## Point defects in crystals that contain germanium: defect formation energy and maximum shift of a host atom

This table summarises the defect formation energy and maximum shift of a host atom of 11 point defects in crystals that contain germanium. The values are not measured but were calculated with PBEsol in GPAW 26.7.0.

\begin{tabular}{lrrrr}
\hline
crystal & crystal structure & defect & defect formation energy (eV) & max. shift of a host atom (Å) \\
\hline
Si7Ge & Pm & Ge vacancy (site 2 of 2), cell of 31 atoms & 3.353 & 0.36 \\
WSiGe & I4mm & W-on-Ge antisite, cell of 27 atoms & 2.874 & 0.06 \\
MgGeN2 & R-3m & H interstitial, cell of 29 atoms & 2.629 & 0.28 \\
GeSnSe4 & I-4 & Sn vacancy, +0.8\% biaxial strain in the (001) plane, cell of 29 atoms & 2.532 & 1.62 \\
Si3Ge & Imm2 & Si vacancy (next to 1 Ge and 3 Si), +1\% biaxial strain in the (010) plane, cell of 31 atoms & 2.348 & 0.86 \\
Ge3Sn & R3m & Sn vacancy, cell of 27 atoms & 1.975 & 0.70 \\
MnAlGe & P4/nmm & Al vacancy, cell of 23 atoms & 1.464 & 0.13 \\
Si2Ge2SnC & P3m1 & Sn-on-Ge antisite (next to 4 Si), cell of 24 atoms & 0.856 & 0.20 \\
SiGe2C & P-4m2 & C-on-Si antisite, cell of 32 atoms & 0.586 & 0.28 \\
Ge7Pb & P3m1 & Pb vacancy, cell of 31 atoms & 0.458 & 0.79 \\
Si9Ge & I-4m2 & Ge-on-Si antisite (site 4 of 5), cell of 50 atoms & 0.054 & 0.04 \\
\hline
\end{tabular}

The table offers no clear connection between the maximum shift of a host atom of a crystal and its defect formation energy. The energies quoted refer to neutral defects and to exchange of atoms with the pure elements.